The 8 point defects in crystals that contain copper in the table below were calculated with PET-MAD-S 1.6 in UPET, and for each we give the distance to the site's neighbours, change in volume per atom and substitution energy.

```
crystal     crystal structure                      defect  mean distance to neighbours (Å)  change in volume (%)  substitution energy (eV)
CuAgHgSnS4                I-4  Bi-doped, cell of 32 atoms                           2.6590                   1.6                       1.2
Co2CuS4                spinel  Ag-doped, cell of 28 atoms                           2.3909                   2.3                       0.8
CuAuSn2                 P-6m2  Bi-doped, cell of 32 atoms                           2.9346                   0.8                       0.3
Cu3SbSe4                I-42m  Bi-doped, cell of 32 atoms                           2.7443                   0.9                       0.1
ZnCu2GeTe4              I-42m  Si-doped, cell of 32 atoms                           2.5687                  -0.6                       0.0
Cu3Se2S                  Cmcm  Cl-doped, cell of 36 atoms                           2.4972                   0.3                       0.0
CuSbS2                   Pnma  Sn-doped, cell of 32 atoms                           2.6277                   0.2                      -0.3
CdCu2GeSe4              I-42m  Ga-doped, cell of 32 atoms                           2.4152                  -0.2                      -1.0
```

On the whole, the substitution energy rises with the change in volume per atom. Compare Sn-doped CuSbS2 and Si-doped ZnCu2GeTe4. Sn-doped CuSbS2 has the larger change in volume per atom, 0.2 % against -0.6 %, yet the substitution energy of Sn-doped CuSbS2, at -0.3 eV, is lower than the 0.0 eV of Si-doped ZnCu2GeTe4. We treat the defects as neutral and take their energies with respect to exchanging atoms with the pure elements.